The table below gives maximum atomic spin moments for 9 crystals of space group Pmmm, calculated with SCAN using VASP. The atomic positions and cell shapes were taken from a prior relaxation with r2SCAN. The column with the mean atomic mass was not calculated. It is simply worked out from the chemical formula.

```
crystal    max. spin moment of an atom (μB)  mean atomic mass (u)
Ti2TaNbO8                               0.5                    41
TiTaO4                                  0.5                    49
Ti2TaRuO8                               1.0                    42
Ti2TaVO8                                1.6                    38
TaVO4                                   1.8                    49
CoPdPtW                                 1.8                   136
CoPdPtRu                                2.3                   115
FeCoPdPt                                3.4                   104
MnCoPdPt                                4.0                   104
```

Of the crystals in the table, 5 contain oxygen. Their maximum atomic spin moment averages 1.1 μB, while the other crystals average 2.9 μB. Across the table, a higher mean atomic mass tends to go with a larger maximum atomic spin moment. Compare TiTaO4 with Ti2TaVO8. Although TiTaO4 has the higher mean atomic mass (49 u, against 38 u), its maximum atomic spin moment of 0.5 μB is smaller than the 1.6 μB of Ti2TaVO8.